**Computed band gap and lattice parameter a for crystals of space group Pbca**

The table below lists band gap and lattice parameter a for 7 crystals of space group Pbca, calculated with PBE in Quantum ESPRESSO 7.5.

| crystal | band gap (eV) | a (Å) |
|---|---|---|
| NbO2 | 0.00 | 5.013 |
| CdSb | 0.00 | 6.596 |
| ZnAs | 0.33 | 5.745 |
| In2O3 | 0.88 | 5.585 |
| WO3 | 1.35 | 7.553 |
| TiO2 | 2.38 | 5.173 |
| HfO2 | 4.08 | 5.192 |

Knowing the lattice parameter a of a crystal here tells you little about its band gap. TiO2 and HfO2 have nearly the same lattice parameter a (5.173 Å and 5.192 Å) but clearly different band gap (2.38 eV and 4.08 eV). Of all entries, WO3 has the largest lattice parameter a, at 7.553 Å. NbO2 has the smallest, at 5.013 Å.